### Effective hole mass, density and volume per atom in crystals of space group Cm

I ran PBE+D3(BJ) calculations in GPAW 26.7.0 for 13 crystals of space group Cm, and the table collects the resulting effective hole mass, density and volume per atom. No calculation lies behind the mean atomic mass. The formula fixes it.

\begin{tabular}{lrrrr}
\hline
crystal & hole mass (mₑ) & mean atomic mass (u) & density (g/cm³) & volume per atom (Å³) \\
\hline
Al8Se5S3 & 0.515 & 44.18 & 3.125 & 23.5 \\
Ga8Se5S3 & 0.292 & 65.55 & 4.633 & 23.5 \\
ScCuI3Br & 0.770 & 94.85 & 5.110 & 30.8 \\
In6TeSe2S3 & 0.153 & 89.22 & 5.198 & 28.5 \\
GaIn2Se3 & 0.117 & 89.38 & 5.394 & 27.5 \\
YBi2SbS6 & 0.930 & 82.10 & 5.477 & 24.9 \\
Sn4Se5S3 & 0.768 & 80.49 & 5.489 & 24.4 \\
Sn5Se7S3 & 0.691 & 82.84 & 5.593 & 24.6 \\
Hf2SeS3 & 0.391 & 88.69 & 6.610 & 22.3 \\
Mo3TeSe4S & 0.954 & 84.82 & 7.035 & 20.0 \\
Mo2TeSe3 & 1.058 & 92.74 & 7.411 & 20.8 \\
W3Se2S4 & 0.680 & 93.08 & 8.520 & 18.1 \\
W2Se3S & 0.783 & 106.11 & 9.170 & 19.2 \\
\hline
\end{tabular}

W2Se3S has the highest density here (9.170 g/cm³), while Al8Se5S3 sits at the other end with 3.125 g/cm³. As a rule of thumb, the density and the volume per atom pull in opposite directions here: where the density is higher, the volume per atom tends to be smaller. GaIn2Se3 and Al8Se5S3 break the pattern. With 5.394 g/cm³, GaIn2Se3 has the higher density (against 3.125 g/cm³ for Al8Se5S3), while its volume per atom of 27.5 Å³ is larger than the 23.5 Å³ of Al8Se5S3. I find the comparison between GaIn2Se3 and Al8Se5S3 instructive. GaIn2Se3 packs its atoms less tightly, but each weighs 89.38 u on average, against 44.18 u for Al8Se5S3. Since density is the mean atomic mass divided by the volume per atom, that heavier mass is what makes GaIn2Se3 the denser crystal.